### Calculated ionisation energy and surface energy of films with (10-10) faces that contain tellurium

The following 13 films with (10-10) faces that contain tellurium were calculated with PBE in VASP, and the table gives their ionisation energy and surface energy.

```
crystal,crystal structure,film,ionisation energy (eV),surface energy (J/m²)
Pb3Te2S(10-10),P-3m1,3.9 Å,4.12,0.424
MgTe(10-10),NiAs type,11.0 Å,5.67,0.405
BeTe(10-10),wurtzite,13.8 Å,5.19,0.365
Mg6Te2SeS3(10-10),P31m,6.4 Å,5.86,0.363
Pb3Te2Se(10-10),P-3m1,15.8 Å,4.58,0.304
SnPb2Te2Se(10-10),P-3m1,15.7 Å,4.38,0.293
CdSn2Te3(10-10),P-3m1,3.9 Å,4.55,0.288
Mg3Te2Se(10-10),P6_3mc,3.9 Å,5.68,0.260
PtTe2(10-10),CdI2 type,3.5 Å,4.84,0.250
HgTe(10-10),P3_121,5.5 Å,4.33,0.248
CdPbTe2(10-10),R-3m,7.8 Å,4.91,0.220
CdTe(10-10),wurtzite,12.1 Å,5.31,0.181
ZnTe(10-10),wurtzite,3.8 Å,5.42,0.175
```

- No clear relation between the ionisation energy and the surface energy is apparent in this table.
- The ionisation energy ranges from 4.12 eV for Pb3Te2S(10-10) to 5.86 eV for Mg6Te2SeS3(10-10).
- Splitting the table by whether the crystals contain magnesium gives mean ionisation energies of 5.74 eV for those 3 crystals and 4.76 eV for the others.
- MgTe(10-10) and Mg3Te2Se(10-10) have nearly the same ionisation energy (5.67 eV and 5.68 eV) but clearly different surface energies (0.405 J/m² and 0.260 J/m²).